Listed here are 10 films with (111) faces together with their electron affinity, minimum direct gap, surface energy and ionisation energy. The values come from PBEsol calculations run in Quantum ESPRESSO.

```
crystal     crystal structure    film  electron affinity (eV)  minimum direct gap (eV)  surface energy (J/m²)  ionisation energy (eV)
Ag2O(111)               Pn-3m   8.1 Å                    4.57                     0.60                  0.601                   5.140
Cu2O(111)               Pn-3m   7.3 Å                    4.26                     0.63                  0.928                   4.888
Mg2Sn(111)       antifluorite   3.9 Å                    3.32                     0.82                  0.570                   3.694
Mg2Si(111)       antifluorite  14.6 Å                    2.95                     1.16                  0.666                   3.334
Rb2Se(111)       antifluorite   4.6 Å                    1.32                     1.97                  0.154                   3.053
CdF2(111)            fluorite  15.6 Å                    5.21                     3.29                  0.392                   8.244
Li2S(111)        antifluorite  16.4 Å                    1.20                     3.61                  0.385                   4.618
SrCl2(111)           fluorite   8.0 Å                    1.97                     5.52                  0.208                   7.217
BaCl2(111)           fluorite  16.7 Å                    1.67                     5.55                  0.198                   7.127
SrF2(111)            fluorite  16.6 Å                    1.24                     6.59                  0.381                   7.750
```

On the whole, the minimum direct gap and the surface energy move in opposite directions: a larger minimum direct gap mostly goes with a lower surface energy. Compare SrF2(111) with Rb2Se(111): the minimum direct gap is 6.59 eV for SrF2(111) and 1.97 eV for Rb2Se(111), so SrF2(111) has the larger minimum direct gap. Its surface energy, however, is higher, 0.381 J/m² against 0.154 J/m².